Crystals that contain carbon, calculated volume per atom and density of states near the Fermi level

Listed here are 16 crystals that contain carbon and their volume per atom and density of states near the Fermi level, each value calculated by CP2K with LDA. LDA tends to give slightly smaller volumes than measured. Densities are then slightly too high. Some of these crystals exist only on paper, and calculations of this kind do not show which ones can be made.

\begin{tabular}{lrrr}
\hline
crystal & structure & volume per atom (Å³) & DOS within 0.2 eV of the Fermi level (states/eV per atom) \\
\hline
Ti3CdC & Pm-3m & 14.36 & 0.678 \\
MoC & NiAs type & 10.14 & 0.373 \\
Zr5P3C2 & R-3m & 15.42 & 0.262 \\
TiC & rock salt & 9.64 & 0.146 \\
Zr3Ti3In2C2 & P-4m2 & 16.37 & 0.632 \\
Zr3C2 & P6\_3/mmc & 15.08 & 0.212 \\
TiMoSnC & Pmm2 & 16.89 & 1.066 \\
Si7C & R3m & 17.08 & 0.071 \\
SnGeSiC & R3m & 17.70 & 0.033 \\
Ge2C3 & R3m & 10.68 & 0.130 \\
TiC & P6\_3/mmc & 11.51 & 0.125 \\
Si4GeC3 & Pmm2 & 13.11 & 0.115 \\
ZrSi4Ge2C3 & R3m & 13.71 & 0.304 \\
Si2C & P-3m1 & 14.48 & 0.182 \\
Cr4GaSiC2 & P-6m2 & 10.27 & 0.836 \\
Si7C & Amm2 & 16.86 & 0.085 \\
\hline
\end{tabular}

Of all entries, SnGeSiC has the largest volume per atom, 17.70 Å³, and TiC (rock salt) the smallest volume per atom, 9.64 Å³. Between density of states near the Fermi level and volume per atom the table shows no evident link.